# Maximum zone-centre phonon frequency without LO shift, volume per atom and shear modulus of crystals of three elements, calculated values

I calculated the maximum zone-centre phonon frequency without LO shift, volume per atom and shear modulus of 12 crystals of three elements with SevenNet-0+D3(BJ) in SevenNet. The results are in the table.

```
crystal          max. phonon at Γ, no LO shift (cm⁻¹)  volume per atom (Å³)  shear modulus (GPa)
CsRbS (P4/nmm)                                    182                39.019                 5.42
TaSbF8 (P2/m)                                     681                14.835                15.64
ScIn3O6 (P-3m1)                                   602                13.428                47.54
HfGeO4 (Pc)                                       763                10.544                82.62
Mg5SeS4 (Imm2)                                    352                22.923                20.26
MgPbO2 (P4mm)                                     542                16.967                17.20
MnCdSe2 (R3m)                                     220                26.756                10.38
Sn3Se4S2 (Cm)                                     261                23.913                14.58
Hf3SeS5 (Cm)                                      333                21.800                25.25
Sc2Br3F3 (R3)                                     407                22.930                 9.68
GaInSe2 (R3m)                                     254                27.265                13.79
In3Se2S (Cm)                                      268                28.493                13.27
```

In most cases, the crystal with the higher maximum zone-centre phonon frequency without LO shift has the smaller volume per atom. Compare Sc2Br3F3 with Hf3SeS5: maximum zone-centre phonon frequency without LO shift 407 cm⁻¹ against 333 cm⁻¹, volume per atom 22.930 Å³ against 21.800 Å³. The maximum zone-centre phonon frequency without LO shift of Sc2Br3F3 is higher, and still its volume per atom is larger.